## On the mean nearest-neighbour distance and band gap of crystals of space group Cm that contain tellurium

Calculations with rVV10 in VASP 6.6.1 yield the mean nearest-neighbour distance and band gap for 10 crystals of space group Cm that contain tellurium. These values make up the table. Unlike the other columns, the mean atomic mass requires no calculation beyond the formula.

| crystal | mean nearest-neighbour distance (Å) | mean atomic mass (u) | band gap (eV) |
|---|---|---|---|
| W4Te3S5 | 2.519 | 106.54 | 0.70 |
| TiTeS | 2.561 | 69.18 | 0.00 |
| TiSn2TeSeS4 | 2.574 | 68.90 | 0.00 |
| W4Te5S3 | 2.578 | 122.46 | 0.68 |
| W4TeSe7 | 2.595 | 117.98 | 0.87 |
| Ge7SnTe4 | 2.607 | 94.79 | 0.00 |
| W4Te5Se3 | 2.661 | 134.19 | 0.81 |
| W2Te3Se | 2.679 | 138.24 | 0.76 |
| Ge3Sn5Te4 | 2.750 | 110.15 | 0.00 |
| Ge7SnTe8 | 2.893 | 102.99 | 0.54 |

Averaged over the 5 crystals that contain tungsten, the band gap is 0.76 eV. For the remaining crystals the mean is 0.11 eV. Where the mean atomic mass is higher, the band gap is usually larger too. Compare W2Te3Se with W4TeSe7. The mean atomic mass is 138.24 u for W2Te3Se and 117.98 u for W4TeSe7. The band gap, however, is 0.76 eV for W2Te3Se and 0.87 eV for W4TeSe7, so it is smaller for W2Te3Se.